Using GPAW 26.7.0 with revPBE+D3, we calculated the band gaps of 7 crystals that contain nitrogen. Here are the numbers. For the structures, we relied on a prior relaxation with PBE. The mean atomic mass needs no calculation of this kind, since the formula fixes it.

```
crystal	band gap (eV)	mean atomic mass (u)
GaInSbN (R3m)	0.000	80.08
Al2GaInN4 (Pm)	1.623	36.82
Si3N4 (P6_3/m)	4.304	20.04
Ge3N4 (Fd-3m)	1.912	39.13
Si2GeN4 (Pm)	3.568	26.40
Ga4AsP2N (Pm)	0.000	53.72
Si2GeN4 (spinel)	3.045	26.40
```

The mean band gap is 3.639 eV for the group of 3 crystals that contain silicon, against 0.884 eV outside that group. As a rule of thumb for this table, the higher the mean atomic mass, the smaller the band gap, although the trend is not strict. For Ge3N4 against Al2GaInN4 it works the other way: the higher mean atomic mass belongs to Ge3N4 (39.13 u against 36.82 u), but the band gap of Ge3N4 is larger (1.912 eV against 1.623 eV).